Table of refractive index, minimum optical phonon frequency and mean nearest-neighbour distance for crystals of space group R-3

Below are calculated values of refractive index, minimum optical phonon frequency and mean nearest-neighbour distance for 9 crystals of space group R-3. All calculations used PBEsol in the unnamed plane-wave code.

| crystal | long-wavelength refractive index | min. optical phonon at Γ (cm⁻¹) | mean nearest-neighbour distance (Å) |
|---|---|---|---|
| Ba2LaTaO6 | 2.2 | 31 | 2.17 |
| RbBiF6 | 1.5 | 58 | 2.14 |
| Lu2CdSiO6 | 2.1 | 103 | 1.92 |
| HfZnO3 | 2.2 | 107 | 2.03 |
| BaTiO3 | 2.2 | 110 | 2.04 |
| ZnSnO3 | 2.2 | 113 | 2.03 |
| SrTiO3 | 2.2 | 134 | 2.00 |
| CaTiO3 | 2.2 | 186 | 1.96 |
| MgTiO3 | 2.2 | 222 | 1.90 |

Most crystals with a larger mean nearest-neighbour distance show a lower minimum optical phonon frequency. One exception is ZnSnO3 against Lu2CdSiO6: ZnSnO3 has the larger mean nearest-neighbour distance (2.03 Å against 1.92 Å), yet its minimum optical phonon frequency is higher (113 cm⁻¹ against 103 cm⁻¹). Series with one element exchanged down a group: MgTiO3 222 cm⁻¹, CaTiO3 186 cm⁻¹, SrTiO3 134 cm⁻¹, BaTiO3 110 cm⁻¹. The minimum optical phonon frequency falls at each step. The minimum optical phonon frequency is highest for MgTiO3, at 222 cm⁻¹, and lowest for Ba2LaTaO6, at 31 cm⁻¹.